The defect formation energy and maximum shift of a host atom shown for the following 11 point defects in crystals that contain copper were obtained by calculation, with SevenNet-l3i5 as the method and SevenNet as the code.

| crystal | crystal structure | defect | defect formation energy (eV) | max. shift of a host atom (Å) |
|---|---|---|---|---|
| Zr2CuSb3 | P-4m2 | Sb vacancy (8-fold site), cell of 23 atoms | 2.4 | 0.38 |
| Ti2Al2NiCu2Ir | P-4m2 | Al-on-Ir antisite, cell of 32 atoms | 2.2 | 0.09 |
| Cr2CuS4 | spinel | Cu vacancy, cell of 27 atoms | 1.3 | 0.06 |
| AlCu3 | P2_1/m | Cu vacancy (next to 5 Al and 7 Cu), cell of 31 atoms | 1.1 | 0.11 |
| AlNiCu2 | F-43m | Ni vacancy, cell of 31 atoms | 0.8 | 0.18 |
| GaInCu2O4 | P-3m1 | Cu vacancy, cell of 31 atoms | 0.7 | 0.20 |
| Cu6Hg3As4S12 | R3 | As-on-S antisite (site 4 of 4), cell of 25 atoms | 0.7 | 0.20 |
| ThCu2H2 | P6/mmm | H vacancy, cell of 29 atoms | 0.4 | 0.03 |
| Ti2AlCu | Pmmm | Ti-on-Cu antisite, cell of 32 atoms | 0.1 | 0.14 |
| MgCu2 | cubic Laves | O interstitial, cell of 25 atoms | −1.8 | 0.30 |
| CaCuF4 | I4/mcm | Ca-on-Cu antisite, cell of 24 atoms | −6.4 | 0.21 |

In this table, the defect formation energy and the maximum shift of a host atom show no clear relation to each other. The defect formation energy ranges from −6.4 eV for the Ca-on-Cu antisite in CaCuF4 to 2.4 eV for the Sb vacancy in Zr2CuSb3. The defects here carry no charge, and the energies assume exchange of atoms with the pure elements.